A look at densities of states near the Fermi level across crystals of four elements

We calculated densities of states near the Fermi level for 16 crystals of four elements with LDA, using GPAW, and put the results in the table below. The atomic positions and cells were relaxed with PBE+D3(BJ) first. Just to be clear, the mean atomic mass comes from the formula, not from the calculations.

```
crystal,structure,DOS within 0.2 eV of the Fermi level (states/eV per atom),mean atomic mass (u)
Li2PH2Cl,Amm2,0.09,13.7
HfPtSe3S,P3m1,0.14,107.1
AlB3Sb2P2,Pmm2,0.18,45.6
GaSbTe2Se,R3m,0.20,105.1
Ga4As2PN,Pmm2,0.20,59.2
MoSnSe2S2,P3m1,0.27,72.8
NbSbAs2F2,P-6m2,0.31,67.1
ZrHfTaSe6,P312,0.38,102.7
TiSnSeS3,P3m1,0.41,57.0
Ga2Hg2Se3S,P3m1,0.42,101.2
HfReSe2S2,P3m1,0.52,97.8
VGaSe2S2,P2/m,0.58,57.1
V2SbAsS6,Cm,0.60,49.1
TiMoTe2S2,P-6m2,0.66,77.2
NbMoI2N2,P-6m2,0.70,78.4
TaNbTe2Se2,Cm,0.79,114.5
```

Of all the crystals listed, TaNbTe2Se2 comes out with the highest density of states near the Fermi level, 0.79 states/eV per atom, while Li2PH2Cl has the lowest, 0.09 states/eV per atom. As far as this table goes, density of states near the Fermi level and mean atomic mass look unrelated. If you split off the 3 crystals that contain phosphorus, their average density of states near the Fermi level is 0.16 states/eV per atom, compared with 0.46 states/eV per atom for the others.